Calculated ionisation energy, band gap and electron affinity for films with (100) faces

Listed here are the ionisation energy, band gap and electron affinity of 14 films with (100) faces. All values were obtained from AM05 calculations run in SIESTA. The crystal structures had been relaxed beforehand with PBEsol, a different method from the one used here.

| crystal | crystal structure | film | ionisation energy (eV) | band gap (eV) | electron affinity (eV) |
|---|---|---|---|---|---|
| SrZnAsF(100) | – | 8 Å, As at the surface | 3.341 | 1.4 | 1.9 |
| In5BiSb4(100) | Imm2 | 7.0 Å | 4.331 | 0.2 | 4.2 |
| MgSiN2(100) | Pna2_1 | 7.9 Å | 4.580 | 2.3 | 2.3 |
| Ga3In2As5(100) | C2 | 18.5 Å | 4.602 | 1.0 | 3.6 |
| NbCrO4(100) | I-4m2 | 7.7 Å | 4.782 | 0.2 | 4.6 |
| GaIn2As3(100) | Imm2 | 4.2 Å | 5.010 | 1.7 | 3.3 |
| BaCaZr2O6(100) | Imm2 | 11.7 Å | 5.199 | 3.8 | 1.4 |
| Cd3Te2Se(100) | I-4m2 | 4.5 Å | 5.290 | 2.1 | 3.2 |
| Zn2CdSeS2(100) | Imm2 | 5.9 Å | 5.759 | 2.2 | 3.5 |
| MgZn2S3(100) | I-4m2 | 3.8 Å | 6.295 | 3.4 | 2.9 |
| InHO2(100) | Pmn2_1 | 6.6 Å | 6.618 | 1.7 | 4.9 |
| HfO2(100) | Pca2_1 | 5.2 Å | 7.227 | 4.1 | 3.1 |
| HfTiO4(100) | P-42_1m | 7.1 Å | 7.377 | 2.6 | 4.8 |
| SiO2(100) | rutile | 14.7 Å | 8.433 | 4.5 | 4.0 |

The lowest ionisation energy is obtained for SrZnAsF(100) (3.341 eV) and the highest ionisation energy for SiO2(100) (8.433 eV). A higher ionisation energy mostly goes together with a larger band gap in this table. A counterexample is given by InHO2(100) and BaCaZr2O6(100). Although InHO2(100) has the higher ionisation energy (6.618 eV against 5.199 eV), a smaller band gap is obtained for it (1.7 eV against 3.8 eV). The same is seen when GaIn2As3(100) is compared with MgSiN2(100). Although the ionisation energy of GaIn2As3(100) is higher (5.010 eV vs. 4.580 eV), the band gap of GaIn2As3(100) is smaller, at 1.7 eV compared with 2.3 eV for MgSiN2(100). The mean ionisation energy is 6.606 eV for the 6 crystals that contain oxygen and 4.901 eV for all others in the table.